Results for crystals of space group P4/mmm that contain palladium: maximum atomic spin moments

Using SIESTA at the LDA level, the maximum atomic spin moments were computed for 12 crystals of space group P4/mmm that contain palladium, and the table below reports them. The structures used here were relaxed beforehand with PBEsol, a separate method from the one used for the properties. Unlike the other columns, the mean atomic mass comes from the formula of each crystal rather than from the calculations.

| crystal | mean atomic mass (u) | max. spin moment of an atom (μB) |
|---|---|---|
| MnFePd6 | 93.7 | 3.90 |
| MnPd | 80.7 | 3.68 |
| Fe2CoPd | 69.3 | 2.87 |
| Mn2Pd5Pt | 104.6 | 3.70 |
| MnFeNi5Pd | 63.8 | 2.99 |
| Fe5Co4Pd | 62.1 | 2.79 |
| MnFeNi4Pd2 | 69.8 | 3.30 |
| CoPd3 | 94.5 | 1.95 |
| FePdPt2 | 138.1 | 3.22 |
| TiCu2Pd | 70.3 | 0.16 |
| Mn2CoPd | 68.8 | 3.37 |
| FeCo2Pd | 70.0 | 2.78 |

Within this set of crystals, the maximum atomic spin moment does not depend on the mean atomic mass in any evident manner.